Below you will find volume per atom and density of 11 crystals of space group Imma. The numbers come from PET-OMat-S calculations run in UPET 0.3.1. The mean atomic mass in the table is not a calculated result. It follows directly from the formula.

| crystal | mean atomic mass (u) | volume per atom (Å³) | density (g/cm³) |
|---|---|---|---|
| CdPb3Te4 | 155.55 | 33.91 | 7.617 |
| ZnInPt | 125.09 | 17.84 | 11.643 |
| HfVMn | 94.79 | 15.18 | 10.368 |
| Cd2SnO4 | 58.22 | 14.67 | 6.590 |
| MnRu | 78.00 | 13.37 | 9.690 |
| SrRuO3 | 47.34 | 12.43 | 6.323 |
| Hf2CN | 95.75 | 12.11 | 13.132 |
| LaCoO3 | 49.17 | 11.53 | 7.078 |
| Co2RuO4 | 40.42 | 10.35 | 6.483 |
| LiMnFeO4 | 25.96 | 9.90 | 4.352 |
| Ge2SiN4 | 32.77 | 9.59 | 5.677 |

In most cases a larger volume per atom goes along with a higher mean atomic mass. Cd2SnO4 and Hf2CN are a case where it does not hold. Cd2SnO4 has 14.67 Å³ for volume per atom and Hf2CN has 12.11 Å³, yet the mean atomic mass of Cd2SnO4 is lower, at 58.22 u against 95.75 u. CdPb3Te4 comes out on top for volume per atom with 33.91 Å³, while Ge2SiN4 sits at the bottom with 9.59 Å³.